Band gaps of crystals of space group C2/m that contain oxygen

Using PBE as implemented in GPAW, we computed the band gaps of 11 crystals of space group C2/m that contain oxygen, and the table shows them side by side. The structures themselves come from an earlier relaxation with PBEsol. Mean atomic masses are fixed by the formula alone and are not outputs of the calculations.

```
crystal        mean atomic mass (u)  band gap (eV)
Sr2NbRuO6                     46.52           0.00
HfTiO4                        48.39           2.81
BaGeP2O8                      33.33           4.33
Ca2TiPtO6                     41.91           1.23
Rb3GaO3                       53.45           2.70
Ti3GeO8                       28.69           1.33
Cu7AgO4                       51.39           0.56
ZrHfSi2Ge4O16                 36.35           1.78
Li2TaNbO6                     38.37           3.74
VPO5                          23.13           1.72
Ba2TaBiO6                     76.06           2.41
```

Knowing the band gap of a crystal here says little about its mean atomic mass. Sr2NbRuO6 has the smallest band gap in the set, 0.00 eV, while that of BaGeP2O8 is the largest, at 4.33 eV.